Density and Grüneisen parameter in crystals that contain boron, computed values

Below are density and Grüneisen parameter for 17 crystals that contain boron. All numbers come from PET-OMAD-S calculations run in UPET.

| crystal | density (g/cm³) | Grüneisen parameter at 300 K |
|---|---|---|
| ScB2C2 (P4/mbm) | 3.391 | 1.1 |
| HfNbB4 (Pmmm) | 9.280 | 1.7 |
| MgTiB4 (Pmmm) | 3.609 | 1.1 |
| Ga2BSbAs2 (I-4m2) | 5.560 | 0.9 |
| ZrAl2B6 (R-3m) | 4.211 | 1.5 |
| Ta3B2 (P4/mbm) | 15.135 | 1.6 |
| ScBO3 (R-3c) | 3.466 | 1.1 |
| HfAlB4 (Pmmm) | 7.506 | 1.6 |
| GaB3N4 (P-43m) | 4.607 | 0.9 |
| CaGeBH (P3m1) | 4.016 | 0.8 |
| YScB4 (Pmmm) | 4.510 | 1.3 |
| NbV2B6 (R-3m) | 5.835 | 1.3 |
| ZrTi2B6 (R-3m) | 5.144 | 1.0 |
| Zr2HfB6 (R-3m) | 7.880 | 1.4 |
| YHf2B6 (R-3m) | 9.082 | 1.4 |
| Al3BP4 (P-43m) | 2.489 | 0.5 |
| HfTaB4 (Pmmm) | 11.945 | 1.8 |

Broadly, where the Grüneisen parameter is larger, the density is higher too. Compare ZrAl2B6 with Ga2BSbAs2. The Grüneisen parameter of ZrAl2B6 is 1.5, that of Ga2BSbAs2 0.9, and yet the density of ZrAl2B6 (4.211 g/cm³) is lower than that of Ga2BSbAs2 (5.560 g/cm³).